**Point defects in crystals that contain palladium: maximum shift of a host atom and outward shift of the neighbours**

The table below gives the maximum shift of a host atom and outward shift of the neighbours of 6 point defects in crystals that contain palladium, calculated with PET-OMat-S in UPET 0.3.1.

| crystal | crystal structure | defect | max. shift of a host atom (Å) | mean outward shift of neighbours (Å) |
|---|---|---|---|---|
| Cs2PdCl4 | P4/mmm | Pd vacancy, cell of 27 atoms | 0.466 | 0.5 |
| SrPd3O4 | Pm-3n | Sr-on-Pd antisite, cell of 32 atoms | 0.235 | 0.2 |
| InPd5As | P4/mmm | In-on-As antisite, cell of 28 atoms | 0.107 | 0.1 |
| Co2Pd | Immm | Pd vacancy, cell of 26 atoms | 0.095 | 0.0 |
| HfPdSn | half-Heusler | Pd-on-Sn antisite, cell of 24 atoms | 0.083 | 0.1 |
| FeNi4Pd2Pt | Pmm2 | Ni vacancy (site 4 of 4), −0.5% biaxial strain in the (010) plane, cell of 31 atoms | 0.083 | 0.0 |

There is a general tendency for a larger outward shift of the neighbours to be accompanied by a larger maximum shift of a host atom. The tendency does not hold for the Pd-on-Sn antisite in HfPdSn and the Pd vacancy in Co2Pd. Here the crystal with the larger outward shift of the neighbours, the Pd-on-Sn antisite in HfPdSn (0.1 Å against 0.0 Å), has the smaller maximum shift of a host atom (0.083 Å against 0.095 Å).